## Films with (010) faces: electron affinity, ionisation energy and band gap

Calculated values of electron affinity, ionisation energy and band gap are reported here for 8 films with (010) faces. All calculations used LDA as implemented in SIESTA. Structures used here come from an earlier relaxation with HSE06.

| crystal | crystal structure | film | electron affinity (eV) | ionisation energy (eV) | band gap (eV) |
|---|---|---|---|---|---|
| Ga2O3(010) | Pbcn | 5.0 Å | 5.51 | 6.76 | 1.254 |
| Li3AlGa2O6(010) | Cm | 4.6 Å | 4.15 | 6.43 | 2.274 |
| Mg2CdSe3(010) | Cc | 6.3 Å | 3.89 | 6.10 | 2.210 |
| SrN6(010) | Fddd | 11.5 Å | 2.50 | 5.95 | 3.445 |
| CaAl2O4(010) | P2_1/m | 3.8 Å | 1.68 | 5.68 | 3.995 |
| Al2BAs3(010) | Imm2 | 11.4 Å | 4.11 | 4.78 | 0.677 |
| SnPb4TeSe4(010) | R3m | 6.5 Å | 4.13 | 4.75 | 0.619 |
| SrCa4O5(010) | C2/m | 6.8 Å | 0.83 | 3.37 | 2.534 |

The band gap ranges from 0.619 eV for SnPb4TeSe4(010) to 3.995 eV for CaAl2O4(010). A larger band gap mostly goes with a smaller electron affinity in this table. Ga2O3(010) and SnPb4TeSe4(010) do not follow this tendency. Ga2O3(010) has the larger band gap (1.254 eV against 0.619 eV), but its electron affinity is larger (5.51 eV against 4.13 eV).